## Table of formation energy, mean nearest-neighbour distance and density for crystals that contain nickel

The data set covers 16 crystals that contain nickel. Their formation energy, mean nearest-neighbour distance and density are computed values, from r2SCAN calculations run in the unnamed plane-wave code. Mean atomic masses are included for reference and are derived from the formulae, not from the calculations.

```
crystal               formation energy (eV/atom)  mean nearest-neighbour distance (Å)  density (g/cm³)  mean atomic mass (u)
In4NiAg (I422)                           −0.0412                                 2.81            8.530                 104.3
Ni2CuPb (P3m1)                            0.2164                                 2.58           11.690                  97.0
Ta8Ni3Pt (I4/m)                          −0.3027                                 2.54           15.732                 151.6
AlNi2Mo (Heusler)                        −0.1789                                 2.54            7.927                  60.1
Fe7Ni2 (P-31m)                            0.0336                                 2.49            7.971                  56.5
CoNi3 (Cu3Au type)                        0.0078                                 2.47            9.160                  58.8
SrNiS3 (P6_3/mmc)                        −1.0338                                 2.46            3.966                  48.5
HfNiSi2 (Pmn2_1)                         −0.5662                                 2.44            8.753                  73.3
CdNiTeSe (R3m)                           −0.3132                                 2.43            6.111                  94.4
NiPtSiGe (Pmn2_1)                        −0.4689                                 2.37           10.295                  88.6
Ni3Pb2S2 (R-3m)                          −0.3914                                 2.35            8.735                  93.5
FeNiRu2Si8 (R3m)                         −0.2715                                 2.34            5.429                  45.1
Ni5Pd2IrSi8 (Cm)                         −0.5067                                 2.32            7.378                  57.7
VCoNiSi3 (R3m)                           −0.4306                                 2.32            5.406                  42.1
Ni2Si (antifluorite)                     −0.3799                                 2.28            6.628                  48.5
Mn2NiO3 (P-3m1)                          −1.6441                                 2.15            5.923                  36.1
```

In most cases, the entries with a higher mean atomic mass are also those with a larger mean nearest-neighbour distance. One counter-example is Ni3Pb2S2, whose mean atomic mass of 93.5 u is higher than the 56.5 u of Fe7Ni2. Even so, its mean nearest-neighbour distance is smaller, at 2.35 Å compared with 2.49 Å. In4NiAg has the largest mean nearest-neighbour distance of all entries, at 2.81 Å. At the other end is Mn2NiO3, with 2.15 Å.